## Table of formation energy and volume per atom for crystals that contain boron

For 16 crystals that contain boron, PBE calculations in VASP 6.6.1 yield the formation energy and volume per atom shown in the table.

| crystal | structure | formation energy (eV/atom) | volume per atom (Å³) |
|---|---|---|---|
| Er3NiB5P2 | Cmcm | -0.47 | 12.8 |
| PrCo4B4 | P4_2/n | -0.45 | 10.6 |
| SmNi4B4 | P4_2/n | -0.40 | 10.7 |
| La4Ni3B6 | R-3m | -0.33 | 15.0 |
| Ti3Mn2Al2B3 | R-3m | -0.31 | 12.9 |
| Pr3Fe8B6 | Fmmm | -0.26 | 12.1 |
| CoNiRh5B3 | Cm | -0.24 | 11.1 |
| Fe22WB6 | F-43m | -0.19 | 10.2 |
| Sm2Ga3Co14B2 | C2/m | -0.15 | 12.6 |
| B2TeS2 | I4_1md | -0.13 | 17.1 |
| Sm4Fe3B5 | C2/m | -0.09 | 16.7 |
| Sm2Fe17B3 | R-3m | -0.06 | 12.6 |
| Ga6BSb7 | R3m | -0.01 | 28.3 |
| AlGa2BSb4 | Pm | 0.08 | 26.9 |
| In4BAs4P | I4mm | 0.20 | 22.5 |
| InBSbN | Cm | 0.41 | 20.1 |

Crystals with a higher formation energy mostly have a larger volume per atom as well. One exception is Fe22WB6 compared with Er3NiB5P2. Its formation energy is higher (-0.19 eV/atom against -0.47 eV/atom), while its volume per atom is smaller (10.2 Å³ against 12.8 Å³). The pair of Sm2Ga3Co14B2 and La4Ni3B6 likewise runs against the trend. Although Sm2Ga3Co14B2 has a higher formation energy (-0.15 eV/atom, against -0.33 eV/atom), its volume per atom is smaller, at 12.6 Å³ compared with 15.0 Å³ for La4Ni3B6. The mean formation energy is 0.16 eV/atom over the 3 crystals that contain antimony and -0.22 eV/atom over the others.